Volume per atom and density in a set of crystals that contain germanium

For this part of the report we calculated the volume per atom and density of 15 crystals that contain germanium using PBE in VASP, and the results are collected in the table. The mean atomic mass in the table is not a calculated result, since it follows directly from the formula.

| crystal | mean atomic mass (u) | volume per atom (Å³) | density (g/cm³) |
|---|---|---|---|
| NiPt2Ge2 (Amm2) | 119 | 15.56 | 12.68 |
| Ta2GeC (Immm) | 112 | 15.27 | 12.14 |
| Zr2HfTaGe4 (Pmmm) | 104 | 18.63 | 9.27 |
| Mo5Ge6Pb (P3m1) | 94 | 20.46 | 7.59 |
| La2GePbO6 (I4/m) | 65 | 14.63 | 7.42 |
| HfTiSi2Ge2 (F222) | 71 | 16.17 | 7.32 |
| SrGePbO4 (P2_12_12_1) | 62 | 16.29 | 6.28 |
| Si3GePb2N8 (Pm) | 49 | 13.23 | 6.13 |
| Ge4SnTe5 (I4/mmm) | 105 | 28.45 | 6.11 |
| GeSnC6 (P-42m) | 33 | 9.57 | 5.71 |
| Ba3Cu3SiGe2 (R32) | 86 | 26.11 | 5.48 |
| Ge13Sn3 (P3m1) | 81 | 26.13 | 5.17 |
| Ge3N4 (P31c) | 39 | 12.78 | 5.09 |
| Si3Ge4Sn2C (P3m1) | 62 | 22.38 | 4.63 |
| SiGeO4 (P1) | 27 | 16.12 | 2.83 |

In general, the density and the mean atomic mass go up together, although not in every case. One case that goes against this is La2GePbO6 compared with Ge4SnTe5. With a density of 7.42 g/cm³ against 6.11 g/cm³, La2GePbO6 has the higher density, but its mean atomic mass of 65 u is lower than the 105 u of Ge4SnTe5. The lower density of Ge4SnTe5 comes from the extra space its atoms need. Its volume per atom is 28.45 Å³, while that of La2GePbO6 is 14.63 Å³. This outweighs the heavier atoms of Ge4SnTe5. The same thing happens with SrGePbO4 and Ba3Cu3SiGe2. Even though SrGePbO4 has the higher density, at 6.28 g/cm³ versus 5.48 g/cm³, its mean atomic mass is lower: 62 u for SrGePbO4 and 86 u for Ba3Cu3SiGe2. Although Ba3Cu3SiGe2 has the heavier atoms, they are spread over more volume, 26.11 Å³ versus 16.29 Å³ for SrGePbO4. That is why Ba3Cu3SiGe2 is the less dense of the two. The highest density we found belongs to NiPt2Ge2, at 12.68 g/cm³. The lowest belongs to SiGeO4, at 2.83 g/cm³. On average, the density is 5.28 g/cm³ for the 5 crystals that contain silicon and 7.75 g/cm³ for the rest.